## Crystals of four elements: longitudinal speed of sound and minimum optical phonon frequency

The table below lists the longitudinal speed of sound and minimum optical phonon frequency of 11 crystals of four elements, as calculated with MACE-MPA-0 in MACE 0.3.16.

| crystal | structure | longitudinal speed of sound (km/s) | min. optical phonon at Γ (cm⁻¹) |
|---|---|---|---|
| NiCuAg4Sb2 | Pmm2 | 3.379 | 18 |
| Mn2InCuTe4 | I-42m | 3.392 | 51 |
| InBPN | Pmc2_1 | 5.013 | 60 |
| Mn2Fe3CoNi4 | P4mm | 5.305 | 67 |
| KLiBi2O6 | R3 | 4.164 | 87 |
| VCrCN | P4/mmm | 8.645 | 90 |
| MgZnGe2O6 | Cm | 6.249 | 92 |
| TaAlW4Mo2 | P4/mmm | 5.292 | 103 |
| TiWSi2Ge2 | C2 | 6.337 | 107 |
| ZrNb2VN4 | P3m1 | 8.181 | 112 |
| AlB5As2P4 | Cm | 7.754 | 130 |

The minimum optical phonon frequency ranges from 18 cm⁻¹ for NiCuAg4Sb2 to 130 cm⁻¹ for AlB5As2P4. A general tendency may be observed here: the higher the longitudinal speed of sound, the higher, as a rule, the minimum optical phonon frequency. One exception is VCrCN. Its longitudinal speed of sound of 8.645 km/s exceeds the 6.337 km/s of TiWSi2Ge2, while its minimum optical phonon frequency, at 90 cm⁻¹, is lower than that of TiWSi2Ge2, at 107 cm⁻¹. Calculations such as these cannot tell us whether every crystal listed can actually be made, and some are known only on paper.